This table holds calculated minimum direct gaps for 14 crystals of space group Pm. The method was r2SCAN+rVV10, and the program was VASP. Relaxation of the structures preceded these runs and used PBEsol. The mean atomic mass is not a calculated result. It follows from the formula.

| crystal | minimum direct gap (eV) | mean atomic mass (u) |
|---|---|---|
| SiGe5N8 | 3.07 | 35.95 |
| LiNbBi2O6 | 3.03 | 61.38 |
| Si3Ge2SnN8 | 2.95 | 32.88 |
| Be3CdO4 | 2.22 | 25.43 |
| Y2Tl2S3O | 2.16 | 87.34 |
| Al5GaAs6 | 1.74 | 54.51 |
| Si3Ge2PbN8 | 1.69 | 39.20 |
| Zn6Te3Se2S | 1.46 | 80.42 |
| Al5Ga2InSb2As6 | 1.05 | 67.64 |
| Cd4Te3Se | 0.94 | 113.93 |
| Al6Sb2AsP3 | 0.90 | 47.77 |
| AlGaIn2N4 | 0.88 | 47.80 |
| AlIn2BN4 | 0.87 | 40.43 |
| B6Sb2AsP3 | 0.71 | 39.69 |

Sorting by mean atomic mass does not sort the minimum direct gap in any clear way. Among the 3 crystals that contain germanium, the mean minimum direct gap is 2.57 eV. Among the others it is 1.45 eV. The minimum direct gap is largest for SiGe5N8 and smallest for B6Sb2AsP3. The two values are 3.07 eV and 0.71 eV.